We calculated the band gaps of 11 crystals of three elements with PBE0 in PySCF 2.15.1. The table collects the results. Structural relaxation was carried out beforehand with r2SCAN. The mean atomic mass is not computed but derived from the chemical formula.

```
crystal,mean atomic mass (u),band gap (eV)
RbCdSb (P4/nmm),106.55,0.000
SnPb3S4 (Cmmm),108.57,1.089
SnPb3S4 (Pmm2),108.57,1.443
BaCu2S2 (I4/mmm),65.71,1.627
KTaS3 (R3m),63.25,1.905
VFeP (half-Heusler),45.92,2.120
VFeBi (half-Heusler),105.26,2.183
Al3InAs4 (Amm2),61.93,2.520
Al2GaAs3 (P3m1),58.08,2.595
GaAl3As4 (P-43m),56.29,2.619
ScInN2 (Pmc2_1),46.95,3.428
```

The band gap ranges from 0.000 eV for RbCdSb to 3.428 eV for ScInN2. As a tendency, a smaller band gap is found together with a higher mean atomic mass.

One exception is Al2GaAs3, whose mean atomic mass (58.08 u) is higher than that of VFeP (45.92 u) while its band gap (2.595 eV) is larger than that of VFeP (2.120 eV). The same holds for VFeBi and KTaS3: although the mean atomic mass of VFeBi (105.26 u) is higher than that of KTaS3 (63.25 u), the band gap of VFeBi (2.183 eV) is larger than that of KTaS3 (1.905 eV). The mean atomic mass of RbCdSb (106.55 u) is close to that of VFeBi (105.26 u), whereas their band gap differs clearly, at 0.000 eV and 2.183 eV.